### Lattice parameter a and formation energy of crystals of the CsCl type

This table gathers 19 crystals of the CsCl type and gives the lattice parameter a and formation energy of each, as SevenNet-l3i5 predicts them in SevenNet 0.13.0.

| crystal | a (Å) | formation energy (eV/atom) |
|---|---|---|
| ZnNi | 2.887 | -0.2571 |
| CsI | 4.671 | -1.6259 |
| WMo | 3.177 | -0.0390 |
| RuRe | 3.064 | 0.2225 |
| PdPt | 3.157 | 0.0614 |
| MnFe | 2.808 | 0.0756 |
| FeNi | 2.826 | -0.0506 |
| RbI | 4.483 | -1.5640 |
| ZrHf | 3.565 | 0.0871 |
| SiSn | 3.495 | 0.4460 |
| NbW | 3.244 | -0.0969 |
| MnAg | 3.204 | 0.2656 |
| NiPd | 2.996 | 0.0668 |
| ZnPd | 3.072 | -0.5592 |
| LiAg | 3.187 | -0.2211 |
| YAl | 3.606 | -0.4380 |
| NiPt | 2.990 | -0.0344 |
| LuY | 3.965 | 0.0723 |
| TaRu | 3.179 | -0.3128 |

The lattice parameter a ranges from 2.808 Å for MnFe up to 4.671 Å for CsI. We find no obvious pattern linking the formation energy to the lattice parameter a across the table. The 4 crystals that contain nickel have a mean lattice parameter a of 2.925 Å, while the others average 3.458 Å.